For 16 crystals of space group Pm that contain nitrogen, the minimum direct gaps were calculated with r2SCAN using VASP. The results are tabulated below. All structures were taken from prior relaxations with PBE. No calculation was needed for the mean atomic mass, which followed from the formula.

| crystal | minimum direct gap (eV) | mean atomic mass (u) |
|---|---|---|
| ScAl2GaN4 | 3.466 | 28.08 |
| HfSi5N8 | 3.442 | 30.78 |
| ZrSi5N8 | 3.134 | 24.55 |
| Sc4Ga3BN8 | 2.645 | 31.99 |
| ScAl2InN4 | 2.556 | 33.72 |
| Si3GeSn2N8 | 2.302 | 36.17 |
| Lu2AlGaIn2N6 | 2.001 | 63.36 |
| Y2AlGaIn2N6 | 1.851 | 49.02 |
| HfGe5N8 | 1.833 | 46.69 |
| Hf3Ge3N8 | 1.646 | 61.82 |
| V3In3N8 | 1.517 | 43.52 |
| AlGaIn2N4 | 1.172 | 47.80 |
| Y4Sc2AlInN8 | 1.069 | 43.71 |
| Ga3BSb4N8 | 0.889 | 51.19 |
| Ga3In4BN8 | 0.659 | 49.46 |
| AlIn3N4 | 0.657 | 53.43 |

In general, the mean atomic mass was lower where the minimum direct gap was larger. Lu2AlGaIn2N6 (minimum direct gap 2.001 eV, mean atomic mass 63.36 u) and Y4Sc2AlInN8 (minimum direct gap 1.069 eV, mean atomic mass 43.71 u) did not fit: the crystal with the larger minimum direct gap had the higher mean atomic mass.

Whether every crystal listed here can be synthesised was not established by the calculations. Some are known only as hypothetical structures.